### Computed density of states near the Fermi level and change in volume per atom of point defects in crystals that contain tantalum

The table below lists the density of states near the Fermi level and change in volume per atom of 16 point defects in crystals that contain tantalum, all calculated with PBEsol in VASP 6.6.1.

```
crystal    crystal structure                      defect  DOS within 0.4 eV of the Fermi level (states/eV per atom)  change in volume (%)
TaSiC2                  P3m1                       25% B                                                       0.37                 -4.09
ZrTa6C7                 R-3m                    16.7% Mo                                                       0.33                 -1.11
Ta2C               CdI2 type   V-doped, cell of 27 atoms                                                       0.32                 -1.02
Ta2V3Mn                 R-3m                      25% Ti                                                       0.65                 -0.69
TaNbN                   P3m1  Mo-doped, cell of 27 atoms                                                       0.43                 -0.43
ZrTaC2                  R-3m   N-doped, cell of 28 atoms                                                       0.28                 -0.38
TaCrC2                  R-3m                    14.3% Mn                                                       0.55                 -0.34
Ta3AlC2             P6_3/mmc                     8.33% N                                                       0.22                 -0.19
Ta2N                   P-31m                     16.7% O                                                       0.43                  0.25
TaNbSi2                 Pmm2                    6.25% As                                                       0.44                  0.48
Ta2W4CN5                  Cm                       10% O                                                       0.40                  0.74
TaSi5C6                 P3m1  Ga-doped, cell of 48 atoms                                                       0.18                  0.78
TaNbCN                   R3m                       25% O                                                       0.32                  0.88
Ta2WMoP4                  Cm                    12.5% As                                                       0.40                  1.34
TiTa2NbC4               Cmmm                       25% B                                                       0.32                  2.25
TaNbC                   P2/m   P-doped, cell of 24 atoms                                                       0.41                  2.93
```

Of the crystals in the table, Ta2V3Mn with 25% Ti had the highest density of states near the Fermi level, at 0.65 states/eV per atom, and Ga-doped TaSi5C6 the lowest density of states near the Fermi level, at 0.18 states/eV per atom. Comparing the change in volume per atom with the density of states near the Fermi level gave no clear pattern for the crystals in the table. The 11 crystals that contain carbon had a mean density of states near the Fermi level of 0.34 states/eV per atom, against 0.47 states/eV per atom for the remaining crystals.